### Calculated densities of states near the Fermi level for crystals of space group Pm

For this table I ran VASP with PBE on 10 crystals of space group Pm and took their densities of states near the Fermi level from the output. The structures themselves come from an earlier relaxation with PBEsol. Keep in mind that the mean atomic mass is not a computed result. It is fixed by the composition.

```
crystal     DOS within 0.2 eV of the Fermi level (states/eV per atom)  mean atomic mass (u)
Ru3Mo3P2                                                          0.7                  81.6
Ti2NiIrSi4                                                        0.5                  57.4
Ti2PdIrSi4                                                        0.4                  63.3
Ni3PtSi4                                                          0.3                  60.4
Ti2PtIrSi4                                                        0.4                  74.4
NbV3Si3Ge                                                         0.6                  50.3
Ir4Si3Ge                                                          0.4                 115.7
Ni4Pd3Si                                                          1.2                  72.8
Cd3Ni3Te4                                                         0.5                 102.4
Ti3PdSi4                                                          0.7                  45.3
```

In this table, density of states near the Fermi level does not follow mean atomic mass in any consistent direction. If I take only the 3 crystals that contain palladium, the density of states near the Fermi level averages 0.8 states/eV per atom. The others average 0.5 states/eV per atom.